Table 1 lists the band gaps of 8 crystals of space group I4/mmm that contain oxygen, calculated at the v2-sregTM level with VASP. Prior to these calculations, all structures were relaxed with r2SCAN. Mean atomic masses were taken from the formulas and are not results of the calculations.

<table>
<tr><th>crystal</th><th>mean atomic mass (u)</th><th>band gap (eV)</th></tr>
<tr><td>Ba3SnO4</td><td>74.3</td><td>0.000</td></tr>
<tr><td>Mg6HgO7</td><td>32.7</td><td>0.000</td></tr>
<tr><td>Ti2N2O</td><td>27.9</td><td>0.856</td></tr>
<tr><td>Mg6CdO7</td><td>26.4</td><td>1.697</td></tr>
<tr><td>Ba3NiO4</td><td>66.8</td><td>1.772</td></tr>
<tr><td>Hf2N2O</td><td>80.2</td><td>2.110</td></tr>
<tr><td>Ba3PdO4</td><td>72.8</td><td>2.317</td></tr>
<tr><td>Mg6ZnO7</td><td>23.1</td><td>3.110</td></tr>
</table>

The band gap drops steadily down the group: Mg6ZnO7 3.110 eV, Mg6CdO7 1.697 eV, Mg6HgO7 0.000 eV. No clear relation between band gap and mean atomic mass is apparent in this table.